The table lists the substitution energy and distance to the site's neighbours of 12 tin-doped crystals, which we calculate with r2SCAN+D3(BJ)-ATM in the unnamed code.

| crystal | crystal structure | defect | substitution energy (eV) | mean distance to neighbours (Å) |
|---|---|---|---|---|
| InSe | R3m | Sn-doped, cell of 28 atoms | 1.55 | 2.7812 |
| CdS | wurtzite | Sn-doped, cell of 48 atoms | 1.61 | 2.7481 |
| ZnGeSb2 | I-42d | Sn-doped, cell of 32 atoms | 0.53 | 2.6195 |
| ZnCu2SiTe4 | I-42m | Sn-doped, cell of 32 atoms | 1.79 | 2.5851 |
| Al4Se3S | P3m1 | Sn-doped, cell of 32 atoms | 1.91 | 2.5848 |
| ZnS | P6_3mc | Sn-doped, cell of 32 atoms | 4.86 | 2.5553 |
| AlCu2BS4 | I-4 | Sn-doped, cell of 32 atoms | 3.44 | 2.5381 |
| Ga2CuAsSe2 | I-4m2 | Sn-doped, cell of 54 atoms | 1.73 | 2.5136 |
| Hf4CN2 | I-4m2 | Sn-doped, cell of 35 atoms | 3.85 | 2.4525 |
| Si4GeC3 | Amm2 | Sn-doped, cell of 32 atoms | 2.28 | 2.4325 |
| Zn2PN3 | Cmc2_1 | Sn-doped, cell of 36 atoms | 5.01 | 2.0067 |
| LaVO4 | P2_1/c | Sn-doped, cell of 24 atoms | 6.73 | 1.9705 |

Crystals with a higher substitution energy mostly have a smaller distance to the site's neighbours. One exception involves Sn-doped ZnS and Sn-doped Si4GeC3. The substitution energy of Sn-doped ZnS is higher (4.86 eV against 2.28 eV), but its distance to the site's neighbours is larger (2.5553 Å against 2.4325 Å). The energies given are for neutral defects and for exchange of atoms with the pure elements.